Listed below are 8 crystals of space group I-4m2 with their Young's modulus and bulk modulus, each worked out in UPET 0.3.1 with PET-OMAD-S.

```
crystal    Young's modulus (GPa)  bulk modulus (GPa)
AlIn2Bi2P                     51               44.39
Ga2InSb3                      59               44.97
YScP2O8                      183              146.73
TaNb2VC4                     384              288.24
In2BSb3                       59               54.90
Si5C                         158              112.63
CdHg2S3                       42               59.22
GaIn2AsP2                     80               64.53
```

On the whole, crystals with a higher bulk modulus also have a higher Young's modulus, though not every pair follows this. CdHg2S3 goes against this: its bulk modulus is higher than that of Ga2InSb3 (59.22 GPa against 44.97 GPa), yet its Young's modulus is lower (42 GPa against 59 GPa). Taking the 4 crystals that contain indium on their own, their bulk modulus averages 52.20 GPa. For the remaining crystals the mean is 151.70 GPa. No crystal here goes above the bulk modulus of TaNb2VC4, which is 288.24 GPa, or below that of AlIn2Bi2P, which is 44.39 GPa.